Crystals of 5 elements: elastic constant C44 and Debye temperature

The table that follows gathers 11 crystals of 5 elements together with their elastic constant C44 and Debye temperature. The values are not measured but calculated, with PET-OMat-S as implemented in UPET.

| crystal | C44 (GPa) | elastic Debye temperature (K) |
|---|---|---|
| Cu4Se3C4SN4 (R3m) | 10 | 277 |
| Mg2Hg6Te6SeS (R3m) | 11 | 146 |
| Zn3Cd3TeSe3S2 (P31m) | 17 | 222 |
| LaEuVPO8 (I-4m2) | 32 | 368 |
| CdCo2Sb2P6O24 (R-3) | 42 | 475 |
| LiFe3Co3Si2Ge2 (R3m) | 57 | 479 |
| ZrHfAlAsTe2 (P-4m2) | 63 | 305 |
| Ti2Al2Ni2CuRu (P4mm) | 72 | 426 |
| BaSrMgReO6 (F-43m) | 78 | 449 |
| Ta2V2Si4As3P (I4mm) | 103 | 506 |
| NbWMo2Si2C2 (P3m1) | 169 | 512 |

On the whole, crystals with a higher Debye temperature also have a higher elastic constant C44, although the rule is not without exceptions. I note an exception in CdCo2Sb2P6O24 and ZrHfAlAsTe2. Although CdCo2Sb2P6O24 has a higher Debye temperature (475 K) than ZrHfAlAsTe2 (305 K), its elastic constant C44 of 42 GPa is lower than the 63 GPa found for ZrHfAlAsTe2. Although the Debye temperature of Ta2V2Si4As3P (506 K) is close to that of NbWMo2Si2C2 (512 K), their elastic constants C44 differ markedly, at 103 GPa and 169 GPa. Among the crystals that contain silicon, of which there are 3, the elastic constant C44 averages 110 GPa, while among the rest it averages 41 GPa. The highest elastic constant C44 in the table belongs to NbWMo2Si2C2 and the lowest to Cu4Se3C4SN4.